## Crystals of space group Cm: mean nearest-neighbour distance and density

For 7 crystals of space group Cm we tabulate the mean nearest-neighbour distance and density. These are computed results, obtained with PBEsol using the unnamed code. The mean atomic mass in the table is not a calculated result. It follows directly from the chemical formula.

```json
[
  {"crystal": "NaLi2TaSe3S", "mean nearest-neighbour distance (Å)": 2.43, "density (g/cm³)": 3.02, "mean atomic mass (u)": 60.85},
  {"crystal": "Al2Ga2AsP3", "mean nearest-neighbour distance (Å)": 2.37, "density (g/cm³)": 3.59, "mean atomic mass (u)": 45.16},
  {"crystal": "Al2In3SbP4", "mean nearest-neighbour distance (Å)": 2.46, "density (g/cm³)": 4.29, "mean atomic mass (u)": 64.41},
  {"crystal": "SiSnC8", "mean nearest-neighbour distance (Å)": 1.64, "density (g/cm³)": 4.96, "mean atomic mass (u)": 24.29},
  {"crystal": "Al3GaIn2N6", "mean nearest-neighbour distance (Å)": 1.94, "density (g/cm³)": 5.30, "mean atomic mass (u)": 38.70},
  {"crystal": "Ga3InO6", "mean nearest-neighbour distance (Å)": 1.88, "density (g/cm³)": 5.99, "mean atomic mass (u)": 42.00},
  {"crystal": "Y3Al2GaIn2N8", "mean nearest-neighbour distance (Å)": 2.17, "density (g/cm³)": 6.38, "mean atomic mass (u)": 45.76}
]
```

The largest mean nearest-neighbour distance in the table belongs to Al2In3SbP4, at 2.46 Å, and the smallest to SiSnC8, at 1.64 Å. The mean nearest-neighbour distance and the mean atomic mass tend to rise together: a larger mean nearest-neighbour distance mostly goes with a higher mean atomic mass. The trend does not hold for Al2Ga2AsP3 and Y3Al2GaIn2N8. Although the mean nearest-neighbour distance of Al2Ga2AsP3 is larger (2.37 Å against 2.17 Å), its mean atomic mass of 45.16 u is lower than the 45.76 u of Y3Al2GaIn2N8.